The transverse speed of sound, longitudinal speed of sound and estimated Vickers hardness of 9 crystals of space group P3m1 that contain nitrogen were calculated with SevenNet-0, using SevenNet 0.13.0, and are collected in the table. The mean atomic mass requires no calculation, since it is fixed by the chemical formula.

```
crystal     transverse speed of sound (km/s)  longitudinal speed of sound (km/s)  mean atomic mass (u)  estimated Vickers hardness (GPa)
Al2PN                                   3.55                                 7.0                 24.74                                 5
Al3P2N                                  3.81                                 7.8                 26.15                                 6
Al2GaN3                                 4.82                                 8.8                 27.62                                15
AlGa2N3                                 4.26                                 7.8                 34.74                                14
AlGaPN                                  2.96                                 6.0                 35.42                                 5
Al2Ga3InN6                              3.98                                 7.4                 38.50                                13
AlGaInN3                                3.70                                 6.9                 42.26                                11
AlGa3In2N6                              3.47                                 6.6                 45.82                                11
GaInAsN                                 2.03                                 4.1                 68.37                                 4
```

The estimated Vickers hardness ranges from 4 GPa for GaInAsN to 15 GPa for Al2GaN3. Crystals with a higher estimated Vickers hardness tend to have a higher transverse speed of sound. The tendency does not hold for AlGa3In2N6 relative to Al3P2N: with 11 GPa against 6 GPa, AlGa3In2N6 has the higher estimated Vickers hardness, but its transverse speed of sound of 3.47 km/s is lower than that of Al3P2N, 3.81 km/s. The mean estimated Vickers hardness is 5 GPa among the 3 crystals that contain phosphorus and 11 GPa among the remainder. These calculations do not settle whether all the crystals considered can be made, and several exist only on paper.